## Density, mean nearest-neighbour distance and density of states near the Fermi level across crystals that contain mercury

Table entries give the density, mean nearest-neighbour distance and density of states near the Fermi level for 12 crystals that contain mercury. These values come from PBEsol calculations carried out in Quantum ESPRESSO.

| crystal | structure | density (g/cm³) | mean nearest-neighbour distance (Å) | DOS within 0.2 eV of the Fermi level (states/eV per atom) |
|---|---|---|---|---|
| Hg4Pt | Im-3m | 13.740 | 2.695 | 0.2 |
| Hg4As | R-3m | 13.134 | 3.052 | 0.5 |
| NiHg4 | Im-3m | 13.123 | 2.606 | 0.3 |
| Hg4Sb | R-3m | 12.665 | 3.030 | 0.4 |
| HgTe | I-4m2 | 10.256 | 3.036 | 0.4 |
| Mg2HgPt | P6_3/mmc | 9.558 | 2.697 | 0.5 |
| Hg3As2 | Pn-3m | 9.388 | 2.784 | 0.5 |
| CoHgO2 | R3m | 8.914 | 1.914 | 0.5 |
| ZnHgSeO | P3m1 | 8.018 | 2.228 | 0.3 |
| MgHgTeSe | P4/mmm | 7.334 | 2.879 | 0.3 |
| Hg2GeSnSb3P | P1 | 6.826 | 2.543 | 0.1 |
| Sr2Hg | I4/mmm | 5.636 | 3.371 | 0.8 |

The density ranges from 5.636 g/cm³ for Sr2Hg to 13.740 g/cm³ for Hg4Pt. The density and the density of states near the Fermi level appear to vary independently of each other within this set.